### Surface energy and minimum direct gap of films that contain potassium

Shown below are 14 films that contain potassium with their surface energy and minimum direct gap. All values were calculated with r2SCAN using GPAW.

```
crystal          crystal structure    film  surface energy (J/m²)  minimum direct gap (eV)
KNO3(11-20)                    R3m   8.3 Å                  0.220                    3.631
KHF2(100)                   I4/mcm   5.5 Å                  0.272                    7.923
KSbS2(001)                    C2/c  11.7 Å                  0.162                    1.650
KNaTe(001)                    Pnma  18.5 Å                  0.314                    2.406
K2PtBr6(111)                 Fm-3m   5.8 Å                  0.080                    1.861
KHgSe(001)                    C2/m   7.2 Å                  0.169                    1.434
KBrO3(11-20)                   R3m   8.9 Å                  0.201                    4.653
K5Br2Cl3(100)                 C2/m   6.6 Å                  0.439                    3.941
K2S(111)              antifluorite  17.0 Å                  0.203                    2.659
KClO3(11-20)                   R3m   5.7 Å                  0.174                    6.201
K2PtC2(11-20)                P-3m1  10.2 Å                  0.397                    0.774
RbKIBr(110)                 P4/mmm   6.9 Å                  0.111                    4.822
KAlMo2O8(10-10)              P-3m1   4.9 Å                  2.238                    0.779
KAgBr2(10-10)                P-3m1   3.7 Å                  0.177                    2.975
```

- Among these crystals, the minimum direct gap is largest for KHF2(100) and smallest for K2PtC2(11-20), at 7.923 eV and 0.774 eV respectively.
- There is no obvious connection here between the minimum direct gap and the surface energy.
- The minimum direct gap does not settle the surface energy, as K2PtC2(11-20) and KAlMo2O8(10-10) show. Their minimum direct gap is close (0.774 eV against 0.779 eV), while their surface energy is 0.397 J/m² against 2.238 J/m².